For 11 crystals of three elements I have computed the minimum optical phonon frequency, maximum zone-centre phonon frequency without LO shift and longitudinal speed of sound with PET-OMat-S, using UPET. The results are collected in the table below.

| crystal | structure | min. optical phonon at Γ (cm⁻¹) | max. phonon at Γ, no LO shift (cm⁻¹) | longitudinal speed of sound (km/s) |
|---|---|---|---|---|
| ZnCdSb4 | F222 | 30.62 | 159.57 | 2.924 |
| Cd2PCl | P3m1 | 37.51 | 290.94 | 3.046 |
| SrAg2Se2 | P-3m1 | 44.49 | 154.70 | 3.352 |
| ZnNi4Pb | P-6m2 | -67.99 | 255.42 | 4.083 |
| Zn3Ni3Ge2 | Pm | 86.26 | 230.34 | 4.449 |
| VIrSi | P-62m | 86.72 | 434.38 | 5.399 |
| NbAl2Ni | I-4m2 | 140.40 | 364.77 | 5.838 |
| PdRuSi2 | P2_1 | 92.92 | 376.43 | 6.035 |
| CoRuSi2 | P4/mmm | 120.19 | 454.44 | 6.729 |
| Co3Ni2Si10 | I4/mmm | 85.13 | 386.36 | 6.776 |
| HfVO4 | R-3m | 131.55 | 576.71 | 7.037 |

- The maximum zone-centre phonon frequency without LO shift ranges from 154.70 cm⁻¹ for SrAg2Se2 to 576.71 cm⁻¹ for HfVO4.
- On the whole, crystals with a higher longitudinal speed of sound also have a higher maximum zone-centre phonon frequency without LO shift, although the rule is not without exceptions.
- Consider Zn3Ni3Ge2 and Cd2PCl. The longitudinal speed of sound is 4.449 km/s for Zn3Ni3Ge2 and 3.046 km/s for Cd2PCl, so Zn3Ni3Ge2 has the higher longitudinal speed of sound. Its maximum zone-centre phonon frequency without LO shift, however, is lower: 230.34 cm⁻¹, as against 290.94 cm⁻¹.
- I have separated the 3 crystals that contain zinc from the rest. Their mean maximum zone-centre phonon frequency without LO shift is 215.11 cm⁻¹, against 379.84 cm⁻¹ for the others.

Readers of the table should take each negative phonon frequency as an imaginary frequency. A structure with one of these is not stable in the form shown.